Volume per atom, bulk modulus and shear modulus computed for crystals of space group R-3m that contain selenium

The table listed the volume per atom, bulk modulus and shear modulus of 9 crystals of space group R-3m that contain selenium, calculated with r2SCAN in VASP.

| crystal | volume per atom (Å³) | bulk modulus (GPa) | shear modulus (GPa) |
|---|---|---|---|
| Rh3Ge2Se2 | 17.1 | 119.3 | 57.91 |
| Cd2SeS | 21.7 | 75.6 | 35.72 |
| AlCuSe2 | 21.9 | 66.7 | 19.44 |
| ScTlSe2 | 26.2 | 48.2 | 28.22 |
| LuTlSe2 | 28.1 | 44.3 | 26.51 |
| YTlSe2 | 29.1 | 43.4 | 25.43 |
| LaTlSe2 | 32.3 | 38.7 | 20.55 |
| Sn2Te3Se | 32.4 | 27.4 | 11.68 |
| Cs4SeS | 47.8 | 14.4 | 5.39 |

The ranking by volume per atom was the exact reverse of the ranking by bulk modulus, without a single exception. In the series ScTlSe2 26.2 Å³, YTlSe2 29.1 Å³, LaTlSe2 32.3 Å³, each replacement by the next element down the same group raised the volume per atom.